The table lists effective hole mass, minimum direct gap and effective electron mass for 8 crystals that contain phosphorus. All values were calculated with WC in FLEUR MaX-R8.1. The geometries are PBE-relaxed.

| crystal | hole mass (mₑ) | minimum direct gap (eV) | electron mass (mₑ) |
|---|---|---|---|
| Al2SbP (R3m) | 0.2 | 0.3 | 0.141 |
| Ga5InAs3P3 (P3m1) | 0.1 | 0.3 | 0.030 |
| Al2TlP3 (I-4m2) | 0.2 | 0.9 | 0.105 |
| GaBP2 (R3m) | 0.3 | 1.1 | 0.317 |
| Al4AsP3 (Amm2) | 0.3 | 1.3 | 0.303 |
| Al2PN (P-4m2) | 0.5 | 1.6 | 0.333 |
| Ca2PI (R-3m) | 0.7 | 1.9 | 0.473 |
| AlP (zinc blende) | 0.3 | 3.0 | 0.320 |

GaBP2 and AlP match closely in effective electron mass (0.317 mₑ, 0.320 mₑ). They part clearly in minimum direct gap (1.1 eV, 3.0 eV). The effective electron mass and the minimum direct gap tend to rise together. Crystals with a larger effective electron mass mostly have a larger minimum direct gap. Al2SbP goes against this trend. Its effective electron mass is larger than that of Al2TlP3, 0.141 mₑ against 0.105 mₑ. Yet its minimum direct gap is smaller, 0.3 eV against 0.9 eV.